# Crystals of space group Fm-3m: density of states near the Fermi level and Fermi velocity

FLEUR was used to calculate density of states near the Fermi level and Fermi velocity at the WC level for 11 crystals of space group Fm-3m, and the table reports the values obtained. Structural relaxation was performed separately, with PBEsol. The mean atomic mass follows from the chemical formula and is therefore not an output of the calculations.

```
crystal  DOS within 0.2 eV of the Fermi level (states/eV per atom)  mean Fermi velocity (×10⁵ m/s)  mean atomic mass (u)
Ag3Sn                                                         0.22                            11.8                 110.6
YCd3                                                          0.33                             8.2                 106.5
Li3Ga                                                         0.39                             8.1                  22.6
Si3Sn                                                         0.53                            12.9                  50.7
Ge3Sn                                                         0.59                            10.9                  84.1
YSn3                                                          0.71                             6.1                 111.3
GaNi3                                                         0.78                             3.1                  61.5
Fe3Sn                                                         0.85                             3.3                  71.6
Li3Y                                                          1.21                             2.8                  27.4
Mn3Ga                                                         1.35                             1.5                  58.6
TaNb3                                                         1.46                             5.3                 114.9
```

A higher Fermi velocity is mostly accompanied by a lower density of states near the Fermi level. Si3Sn and YCd3 deviate from this tendency. Si3Sn has the higher Fermi velocity of the two (12.9 ×10⁵ m/s against 8.2 ×10⁵ m/s), yet its density of states near the Fermi level is higher than that of YCd3 (0.53 states/eV per atom against 0.33 states/eV per atom).